**Calculated mean nearest-neighbour distance, band gap and effective hole mass for crystals that contain oxygen**

For 7 crystals that contain oxygen, the table gives mean nearest-neighbour distance, band gap and effective hole mass. Everything in it was computed with r2SCAN in GPAW.

```
crystal	structure	mean nearest-neighbour distance (Å)	band gap (eV)	hole mass (mₑ)
LaLuSc2O6	P-3m1	2.11	3.5	2.0
ZrHfTi6O16	Pmmm	1.97	2.4	2.2
Ca3SiO	Imma	2.51	0.4	0.1
TiPbSO2	P4/mmm	2.24	0.3	0.1
CaMg2CdO4	Cm	2.03	2.3	2.4
ZrSnPb2O6	P4mm	2.13	2.8	1.0
In2Pb2O5	Ima2	2.16	1.7	1.3
```

LaLuSc2O6 has the largest band gap in the table (3.5 eV), and TiPbSO2 has the smallest band gap (0.3 eV). Broadly, the crystals with a larger band gap are the ones with a smaller mean nearest-neighbour distance, though there are exceptions. A case that breaks the pattern is LaLuSc2O6. Its band gap is larger than that of ZrHfTi6O16 (3.5 eV vs. 2.4 eV), and still its mean nearest-neighbour distance is larger, 2.11 Å against 1.97 Å for ZrHfTi6O16.